**Values of minimum direct gap, mean nearest-neighbour distance and formation energy for crystals that contain lithium**

The following table covers 11 crystals that contain lithium. It shows their calculated minimum direct gap, mean nearest-neighbour distance and formation energy, obtained with r2SCAN in the unnamed code.

| crystal | structure | minimum direct gap (eV) | mean nearest-neighbour distance (Å) | formation energy (eV/atom) |
|---|---|---|---|---|
| LiAuTe | Fddd | 2.033 | 2.676 | -0.58 |
| NaLiIn2Se4 | C222_1 | 1.971 | 2.604 | -0.99 |
| Li5BrCl4 | I4/mmm | 6.795 | 2.526 | -2.02 |
| CsLiMoS4 | F-43m | 1.975 | 2.507 | -0.97 |
| LiIn2CuS4 | I-4 | 1.149 | 2.372 | -0.90 |
| LiNbS3 | R3c | 1.281 | 2.349 | -1.12 |
| LiTaS2 | P6_3/mmc | 0.929 | 2.312 | -1.22 |
| Li2YInO4 | I-4m2 | 3.724 | 2.196 | -2.53 |
| Li2Nb2PbO7 | I4/mmm | 2.660 | 2.036 | -2.53 |
| Li2PbO2 | P2_12_12_1 | 2.472 | 1.975 | -1.61 |
| NaLiTaNbO6 | R3 | 3.813 | 1.963 | -2.83 |

Most crystals with a larger mean nearest-neighbour distance also have a higher formation energy. This is a tendency, not a strict rule. The tendency does not hold everywhere. Take Li5BrCl4 and LiNbS3. The mean nearest-neighbour distance of Li5BrCl4 is 2.526 Å and that of LiNbS3 is 2.349 Å, so Li5BrCl4 has the larger mean nearest-neighbour distance. Even so, the formation energy of Li5BrCl4 is lower than that of LiNbS3, -2.02 eV/atom compared with -1.12 eV/atom. A useful pair is Li5BrCl4 and CsLiMoS4. Their mean nearest-neighbour distance is almost equal (2.526 Å and 2.507 Å), but the formation energy is -2.02 eV/atom for Li5BrCl4 and -0.97 eV/atom for CsLiMoS4.